Below are the gap between filled and empty levels and defect formation energy of 7 point defects in crystals that contain potassium. All values come from PBEsol calculations run in VASP.

<table>
<tr><th>crystal</th><th>crystal structure</th><th>defect</th><th>gap between filled and empty levels (eV)</th><th>defect formation energy (eV)</th></tr>
<tr><td>KAuCl4</td><td>P2_1/c</td><td>Au vacancy (site 2 of 2), cell of 23 atoms</td><td>0.070</td><td>2.642</td></tr>
<tr><td>K6MgO4</td><td>P6_3mc</td><td>K-on-Mg antisite, cell of 44 atoms</td><td>0.000</td><td>4.796</td></tr>
<tr><td>K2Sb4S7</td><td>C2/c</td><td>S vacancy (site 1 of 4), cell of 25 atoms</td><td>0.788</td><td>1.428</td></tr>
<tr><td>K2PtF6</td><td>P-3m1</td><td>H interstitial, cell of 28 atoms</td><td>0.937</td><td>0.248</td></tr>
<tr><td>KFeCl4</td><td>P2_1/c</td><td>O interstitial, cell of 25 atoms</td><td>0.840</td><td>0.418</td></tr>
<tr><td>K2ZrSb2S6</td><td>P-3</td><td>Sb vacancy, cell of 32 atoms</td><td>0.000</td><td>2.466</td></tr>
<tr><td>K2TaNbO6</td><td>Pm</td><td>O vacancy (site 1 of 5), cell of 29 atoms</td><td>0.000</td><td>5.766</td></tr>
</table>

For defect formation energy, the range runs from 0.248 eV for the H interstitial in K2PtF6 up to 5.766 eV for the O vacancy in K2TaNbO6. With some exceptions, the crystals whose gap between filled and empty levels is larger show a lower defect formation energy. The trend does not hold for the Au vacancy in KAuCl4 and the Sb vacancy in K2ZrSb2S6. Although the Au vacancy in KAuCl4 has the larger gap between filled and empty levels (0.070 eV against 0.000 eV), its defect formation energy is higher: 2.642 eV against 2.466 eV. Defect energies are given for neutral defects, with atoms exchanged with the pure elements.